# Band gap and surface energy of films that contain indium

Listed are 15 films that contain indium with their band gap and surface energy, all computed at the r2SCAN level in GPAW.

| crystal | crystal structure | film | band gap (eV) | surface energy (J/m²) |
|---|---|---|---|---|
| Ta4InTe4Se4(001) | F-43m | 16.5 Å | 0.000 | 0.183 |
| Al2GaInTe3Se(010) | Immm | 8.8 Å | 0.000 | 0.287 |
| InBiTe2(11-20) | R-3m | 6.7 Å | 0.000 | 0.404 |
| In2AsP(11-20) | R-3m | 5.9 Å | 0.000 | 0.779 |
| Ga2InAu2(0001) | P6_3/mmc | 12.8 Å | 0.000 | 0.814 |
| InAuSb2(11-20) | P3m1 | 8.6 Å | 0.000 | 0.187 |
| In3Sb2As(010) | Imm2 | 20.3 Å | 0.403 | 0.450 |
| In2SbAs(11-20) | R3m | 6.7 Å | 0.552 | 0.506 |
| Al4InSb4P(100) | I-4 | 9.6 Å | 0.655 | 1.014 |
| AlIn2As3(010) | Imm2 | 18.9 Å | 1.144 | 0.607 |
| AlInAsP(11-20) | P3m1 | 6.2 Å | 1.429 | 0.744 |
| Al2InBi2As(010) | Cm | 4.5 Å | 1.519 | 0.392 |
| GaIn2SbAs2(010) | Cm | 4.3 Å | 1.607 | 0.429 |
| InAs(10-10) | wurtzite | 3.7 Å | 1.706 | 0.431 |
| InAlSb2(11-20) | P3m1 | 4.5 Å | 1.718 | 0.418 |

No clear link between surface energy and band gap appears here. Mean surface energy: 0.846 J/m² for the 3 crystals that contain phosphorus, 0.426 J/m² for the rest.